## Table of defect formation energy and maximum gap near the Fermi level for sulfur vacancies

Below are PBEsol values of defect formation energy and maximum gap near the Fermi level for 10 sulfur vacancies, all calculated with VASP 6.6.1.

| crystal | crystal structure | defect | defect formation energy (eV) | max. gap near the Fermi level (eV) |
|---|---|---|---|---|
| Mg2Zn2SeS3 | P3m1 | S vacancy (next to 1 Mg and 3 Zn), cell of 31 atoms | 3.86 | 1.9 |
| Mg4TeSe2S | Cm | S vacancy, cell of 31 atoms | 4.12 | 1.8 |
| Na2S | antifluorite | S vacancy, cell of 47 atoms | 3.98 | 1.6 |
| InAgS2 | Fdd2 | S vacancy, −1% biaxial strain in the (110) plane, cell of 31 atoms | 1.88 | 0.7 |
| ZnS | P4_2/mnm | S vacancy, cell of 31 atoms | 3.43 | 2.3 |
| ZnCd6S7 | R3 | S vacancy (site 3 of 3), cell of 27 atoms | 2.71 | 1.8 |
| WMo2S6 | – | S vacancy, sheet, cell of 35 atoms | 2.95 | 1.2 |
| Cd2HgS3 | P3m1 | S vacancy (site 6 of 6), cell of 35 atoms | 2.69 | 0.5 |
| Pb2TeS | R-3m | S vacancy, cell of 27 atoms | 2.07 | 0.2 |
| Mg3Cd3Se2S4 | Cm | S vacancy (site 4 of 4), cell of 35 atoms | 2.49 | 0.8 |

The largest maximum gap near the Fermi level in the table belongs to the S vacancy in ZnS (2.3 eV), the smallest maximum gap near the Fermi level to the S vacancy in Pb2TeS (0.2 eV). The maximum gap near the Fermi level is usually larger where the defect formation energy is higher. The S vacancy in Mg4TeSe2S runs against this trend: its defect formation energy is higher than that of the S vacancy in ZnS (4.12 eV against 3.43 eV), yet its maximum gap near the Fermi level is smaller (1.8 eV against 2.3 eV). Averaged over the 3 crystals that contain zinc, the maximum gap near the Fermi level is 2.0 eV, against 1.0 eV for the rest. The S vacancy in ZnCd6S7 and the S vacancy in Cd2HgS3 have nearly the same defect formation energy, 2.71 eV and 2.69 eV, but their maximum gap near the Fermi level differs clearly, 1.8 eV against 0.5 eV. Only neutral defects are considered, and the pure elements serve as the reservoir for exchanged atoms.